# Reading a table of density, minimum direct gap and effective electron mass for crystals with the cubic perovskite structure that contain iodine

Each row of the table is one of 6 crystals with the cubic perovskite structure that contain iodine, and the columns give the density, minimum direct gap and effective electron mass. These values were obtained by calculation with TPSS in VASP.

```
crystal  density (g/cm³)  minimum direct gap (eV)  electron mass (mₑ)
TlGeI3             5.502                     0.46                 0.1
NaGeI3             3.962                     0.47                 0.1
KGeI3              4.002                     0.56                 0.1
RbGeI3             4.326                     0.61                 0.1
CsSrI3             3.644                     4.26                 0.3
CsBaI3             3.413                     4.13                 0.4
```

The highest density belongs to TlGeI3 (5.502 g/cm³), the lowest to CsBaI3 (3.413 g/cm³). A crystal with a higher density will, more often than not, have a smaller effective electron mass. In NaGeI3 3.962 g/cm³, KGeI3 4.002 g/cm³, RbGeI3 4.326 g/cm³, a single element is replaced by the next one down its group each time, and the density goes up with each replacement.